### Results for crystals that contain scandium: volume per atom, elastic constant C33 and Young's modulus

Below you find the volume per atom, elastic constant C33 and Young's modulus for 12 crystals that contain scandium. The numbers are calculated values. We used MACE-MPA-0+D3(BJ) in MACE.

| crystal | structure | volume per atom (Å³) | C33 (GPa) | Young's modulus (GPa) |
|---|---|---|---|---|
| YSc2N3 | P-3m1 | 12.31 | 403 | 359.8 |
| YSc3AlN5 | R3m | 11.25 | 439 | 350.0 |
| Sc3In2N5 | R-3m | 11.73 | 326 | 293.9 |
| ScAlO3 | R-3 | 10.09 | 324 | 256.2 |
| ScTiTaO6 | P4_2nm | 11.49 | 437 | 247.6 |
| ScGa5N6 | R3 | 11.73 | 298 | 216.1 |
| ScGaO3 | R32 | 10.78 | 270 | 208.6 |
| Sc2GaInO6 | R3 | 11.54 | 240 | 192.7 |
| Ca2ScBiO6 | R-3 | 13.42 | 163 | 167.1 |
| LiScO2 | P4_12_12 | 12.78 | 117 | 62.0 |
| ScSiSe3 | R-3 | 23.43 | 39 | 58.3 |
| ScBiSeO2 | I4mm | 16.45 | 112 | 52.8 |

Crystals with a higher elastic constant C33 tend to have a higher Young's modulus as well. ScTiTaO6 and Sc3In2N5 break the pattern. ScTiTaO6 has the higher elastic constant C33, at 437 GPa against 326 GPa. Its Young's modulus, 247.6 GPa, is lower than the 293.9 GPa of Sc3In2N5. The mean elastic constant C33 is 366 GPa for the 4 crystals that contain nitrogen. It is 213 GPa for all the others. The highest elastic constant C33 belongs to YSc3AlN5 (439 GPa). The lowest elastic constant C33 belongs to ScSiSe3 (39 GPa).